**Distance to the site's neighbours and change in volume per atom of point defects in crystals that contain arsenic**

Consider the 9 point defects in crystals that contain arsenic in the table below, whose distance to the site's neighbours and change in volume per atom have been obtained from PBEsol calculations run in GPAW.

| crystal | crystal structure | defect | mean distance to neighbours (Å) | change in volume (%) |
|---|---|---|---|---|
| Ga5AsP4 | Imm2 | 20% Si | 2.28 | -2.497 |
| Al5Ga3Sb4As4 | P3m1 | 6.67% Be | 2.34 | -1.368 |
| Ga2InAs3 | R3 | Zn-doped, cell of 24 atoms | 2.43 | -2.314 |
| GaAs | Pa-3 | 6.25% Ge | 2.53 | 0.572 |
| AlInSbAs | R3m | S-doped, cell of 28 atoms | 2.59 | -0.007 |
| K2GeAs2 | Ibam | 12.5% Se | 2.65 | 0.180 |
| In3Sb2As | P3m1 | Mg-doped, cell of 24 atoms | 2.71 | -0.742 |
| Al3SbAs2 | Imm2 | Te-doped, cell of 30 atoms | 2.73 | -0.113 |
| Li2Mg3As2Se | P4/mmm | 16.7% Sb | 2.82 | 3.527 |

Broadly speaking, the crystals with a larger change in volume per atom are also those with a larger distance to the site's neighbours, though the link is a tendency rather than a rule. One exception is GaAs with 6.25% Ge compared with Mg-doped In3Sb2As. Its change in volume per atom of 0.572 % exceeds the -0.742 % of Mg-doped In3Sb2As, while its distance to the site's neighbours of 2.53 Å is smaller than the 2.71 Å of Mg-doped In3Sb2As. Of all the crystals in the table, Li2Mg3As2Se with 16.7% Sb has the largest change in volume per atom, 3.527 %, and Ga5AsP4 with 20% Si the smallest, -2.497 %.